Here we look at 7 crystals of space group R-3c that contain fluorine. For each one, the table gives the volume per atom and lattice parameter c as calculated with PBE using GPAW.

| crystal | volume per atom (Å³) | c (Å) |
|---|---|---|
| GaF3 | 12.50 | 13.38 |
| KH3F4 | 12.96 | 12.98 |
| CoF3 | 12.24 | 13.17 |
| InF3 | 15.50 | 14.64 |
| RhF3 | 12.56 | 13.84 |
| FeF3 | 14.10 | 13.63 |
| AlF3 | 11.39 | 12.67 |

The largest volume per atom belongs to InF3, at 15.50 Å³. At the other end sits AlF3, whose volume per atom of 11.39 Å³ is the smallest in the table. As a general pattern, the volume per atom tends to be larger where the lattice parameter c is larger. Some crystals may not follow it.

Not every pair follows it. Compare GaF3 and KH3F4: the lattice parameter c of GaF3 is 13.38 Å, that of KH3F4 is 12.98 Å, but for the volume per atom we find 12.50 Å³ for GaF3 and 12.96 Å³ for KH3F4, so the volume per atom of GaF3 is smaller. Here is a series in which only one element moves down its group: AlF3 11.39 Å³, GaF3 12.50 Å³, InF3 15.50 Å³. The volume per atom grows with each step.